# Maximum shift of a host atom and outward shift of the neighbours across point defects in crystals that contain arsenic

Below you'll find 16 point defects in crystals that contain arsenic with their maximum shift of a host atom and outward shift of the neighbours. These are calculated values. The method was r2SCAN, run in VASP.

```
crystal,crystal structure,defect,max. shift of a host atom (Å),mean outward shift of neighbours (Å)
Al3BAs2P2,P3m1,"As-on-Al antisite (next to 4 As), cell of 32 atoms",0.124,0.119
ZnSnAs2,R3m,"Zn-on-As antisite (next to 1 Sn and 3 Zn), cell of 28 atoms",0.251,0.086
Nb2AsP,Cm,"P vacancy (site 2 of 2), cell of 23 atoms",0.070,0.043
AlGaSbAs,P3m1,"Al-on-As antisite, cell of 36 atoms",0.111,0.020
AlGa4As5,R3m,"Al-on-Ga antisite (site 3 of 4), cell of 40 atoms",0.004,-0.002
AlAs,zinc blende,"Al vacancy, cell of 31 atoms",0.026,-0.020
KHgAs,P6_3/mmc,"K vacancy, cell of 23 atoms",0.114,-0.021
CdPd5As,P4/mmm,"Pd-on-Cd antisite, cell of 28 atoms",0.043,-0.033
Ga2InAs3,Pmm2,"Ga-on-In antisite, cell of 24 atoms",0.135,-0.131
GaInAs2,P3m1,"Ga-on-In antisite, cell of 36 atoms",0.143,-0.135
Al5GaAs6,Cm,"As vacancy (site 4 of 6), cell of 35 atoms",0.407,-0.140
GaAlAs2,P3m1,"As vacancy (site 5 of 6), cell of 35 atoms",0.297,-0.219
Al3SbAsP,P3m1,"Al vacancy (next to 1 As and 3 Sb), cell of 23 atoms",0.304,-0.250
Ga2AsN,P3m1,"N vacancy, cell of 35 atoms",1.675,-0.253
In4Sb2AsP,R3m,"As vacancy, cell of 31 atoms",0.927,-0.260
Al7Sb2As2P3,R3m,"As vacancy (site 2 of 2), cell of 55 atoms",0.526,-0.317
```

Crystals with a larger outward shift of the neighbours mostly have a smaller maximum shift of a host atom. It is a tendency, not a strict rule. The Zn-on-As antisite in ZnSnAs2 is one case that doesn't fit. Its outward shift of the neighbours of 0.086 Å is larger than the -0.033 Å of the Pd-on-Cd antisite in CdPd5As. Its maximum shift of a host atom of 0.251 Å is larger than the 0.043 Å of the Pd-on-Cd antisite in CdPd5As. With -0.250 Å and -0.253 Å, the Al vacancy in Al3SbAsP and the N vacancy in Ga2AsN are close in outward shift of the neighbours. In maximum shift of a host atom they are not, at 0.304 Å against 1.675 Å. The maximum shift of a host atom of the N vacancy in Ga2AsN is the largest here, 1.675 Å. The maximum shift of a host atom of the Al-on-Ga antisite in AlGa4As5 is the smallest, 0.004 Å.